### Crystals of space group P4mm: bulk modulus and volume per atom

Below are the bulk modulus and volume per atom of 9 crystals of space group P4mm, all calculated in VASP at the PBEsol level.

```
crystal,bulk modulus (GPa),volume per atom (Å³)
NaTi2BiO6,81,12.196
TiSnO3,77,12.929
NbAlPtRu,228,14.677
TiPbSeO2,100,17.418
YPd3Ge,128,17.790
BaTiS3,70,21.746
BaPd2SbP,62,22.574
GaInSbP,50,23.755
GaInSbAs,46,25.218
```

The volume per atom mostly falls as the bulk modulus rises: a higher bulk modulus tends to come with a smaller volume per atom. YPd3Ge goes against this: its bulk modulus is higher than that of TiSnO3 (128 GPa against 77 GPa), yet its volume per atom is larger (17.790 Å³ against 12.929 Å³). NbAlPtRu is another exception: its bulk modulus is higher than that of NaTi2BiO6 (228 GPa against 81 GPa), yet its volume per atom of 14.677 Å³ is larger than the 12.196 Å³ of NaTi2BiO6. The 3 crystals that contain antimony have a mean bulk modulus of 53 GPa, the others one of 114 GPa.